This table holds the calculated ionisation energy, surface energy and electron affinity of 8 films that contain selenium. The calculations were done in VASP at the PBE level.

```
crystal,crystal structure,film,ionisation energy (eV),surface energy (J/m²),electron affinity (eV)
Cd5Te3Se2(010),Cm,4.6 Å,5.56,0.17,3.645
ZnHgSe2(10-10),P6_3mc,11.0 Å,5.34,0.20,4.807
Na3AsSe4(100),P-42_1c,18.6 Å,5.50,0.21,4.782
Cd5Te4Se(11-20),R3m,4.6 Å,5.48,0.16,3.567
Ti2SeS(100),Imm2,6.7 Å,3.89,1.30,3.806
Bi2Se3(100),Pnma,11.7 Å,5.39,0.05,4.364
Sn4PbTe4Se(100),I4mm,4.5 Å,4.71,0.14,3.724
NaGaSe2(101),I4/mcm,4.9 Å,4.51,0.14,2.553
```

Cd5Te3Se2(010) has the highest ionisation energy of all entries (5.56 eV), while Ti2SeS(100) has the lowest (3.89 eV). In this table, the ionisation energy and the electron affinity show no clear relation. Cd5Te3Se2(010) and Na3AsSe4(100) have nearly the same ionisation energy (5.56 eV and 5.50 eV), but clearly different values of the electron affinity: 3.645 eV and 4.782 eV.